# Table of band gap, minimum optical phonon frequency, maximum zone-centre phonon frequency without LO shift and volume per atom for crystals that contain scandium

The following table holds calculated values of the band gap, minimum optical phonon frequency, maximum zone-centre phonon frequency without LO shift and volume per atom for 8 crystals that contain scandium. The calculations were done with LDA in VASP.

```
crystal	structure	band gap (eV)	min. optical phonon at Γ (cm⁻¹)	max. phonon at Γ, no LO shift (cm⁻¹)	volume per atom (Å³)
ScZnAlO4	R3m	3.33	109.38	715.8	10.50
ScAlN2	P3m1	3.21	212.35	674.2	11.99
ScGaN2	R-3m	1.30	140.50	655.9	10.05
LaSc3B	Pm-3m	0.00	39.31	444.6	21.34
Sc4InN5	R-3m	0.31	104.20	651.1	11.19
ScTlO2	R-3m	0.80	34.66	519.3	13.87
Sc3GaN4	Cmmm	0.30	103.04	679.9	10.54
ScHg3C	Pm-3m	0.00	-54.71	329.6	19.26
```

A tendency can be seen for the minimum optical phonon frequency to be higher where the band gap is larger. This does not hold for ScTlO2 and Sc3GaN4. The band gap of ScTlO2 is larger (0.80 eV against 0.30 eV), but its minimum optical phonon frequency is lower, at 34.66 cm⁻¹ against 103.04 cm⁻¹.

In the table of phonon frequencies, a negative value should be read as an imaginary frequency. Where one appears, the structure is not stable in the form that was computed.